A table of formation energy and mean nearest-neighbour distance for crystals that contain yttrium

The following table gives 7 crystals that contain yttrium together with their formation energy and mean nearest-neighbour distance, as obtained from revPBE calculations run in VASP 6.6.1.

| crystal | structure | formation energy (eV/atom) | mean nearest-neighbour distance (Å) |
|---|---|---|---|
| YScGa2O6 | R3 | -2.4524 | 2.044 |
| YGaO3 | R32 | -2.4229 | 2.104 |
| KYHf2O6 | Amm2 | -3.0793 | 2.153 |
| YSc2AlN4 | I4/mmm | -1.3763 | 2.164 |
| YSc2GaN4 | I4/mmm | -1.1391 | 2.208 |
| YScN2 | C2/m | -1.6205 | 2.314 |
| YSc2InN4 | I4/mmm | -1.0919 | 2.339 |

If you sort the table by formation energy, you will find that a higher formation energy generally means a larger mean nearest-neighbour distance. Not every pair follows this pattern. Compare YScGa2O6 and KYHf2O6: YScGa2O6 has the higher formation energy, -2.4524 eV/atom to -3.0793 eV/atom, and still its mean nearest-neighbour distance, 2.044 Å, is smaller than the 2.153 Å of KYHf2O6. The mean nearest-neighbour distance ranges from 2.044 Å for YScGa2O6 up to 2.339 Å for YSc2InN4. The series YSc2AlN4 2.164 Å, YSc2GaN4 2.208 Å, YSc2InN4 2.339 Å shows a group trend: as the element that changes moves down its group, the mean nearest-neighbour distance grows step by step.

Calculations of this kind do not tell us whether all of these crystals can actually be made, and some of them exist only on paper.